This table gives calculated values, not measured ones: the elastic constant C33, elastic constant C11, density of states near the Fermi level and Fermi velocity of 11 crystals of space group I4/mmm, obtained with PBEsol in GPAW.

| crystal | C33 (GPa) | C11 (GPa) | DOS within 0.2 eV of the Fermi level (states/eV per atom) | mean Fermi velocity (×10⁵ m/s) |
|---|---|---|---|---|
| NbMo2 | 421 | 438 | 0.50 | 7.576 |
| TiMo2 | 342 | 410 | 0.77 | 4.996 |
| NbAs2 | 312 | 271 | 0.47 | 8.106 |
| Al3Mo | 269 | 167 | 0.78 | 3.032 |
| V2Ga | 263 | 253 | 0.92 | 2.659 |
| V2Al | 247 | 252 | 0.91 | 2.768 |
| V2In | 217 | 246 | 0.73 | 3.368 |
| Si | 187 | 140 | 0.40 | 17.617 |
| ZrH2 | 158 | 243 | 0.20 | 4.603 |
| Li3Ag | 32 | 38 | 0.37 | 7.728 |
| Hg | 30 | 40 | 0.26 | 11.797 |

NbMo2 has the highest elastic constant C33 in the table, at 421 GPa, and Hg the lowest, at 30 GPa. Where the elastic constant C11 is higher, the elastic constant C33 is mostly higher too.

V2Al departs from this tendency: its elastic constant C11 is higher than that of Al3Mo (252 GPa against 167 GPa), yet its elastic constant C33 is lower (247 GPa against 269 GPa). With only one element exchanged down its group, the elastic constant C33 changes direction along the way: V2Al 247 GPa, V2Ga 263 GPa, V2In 217 GPa. Averaged over the 3 crystals that contain molybdenum, the elastic constant C33 is 344 GPa, compared with 181 GPa for the rest.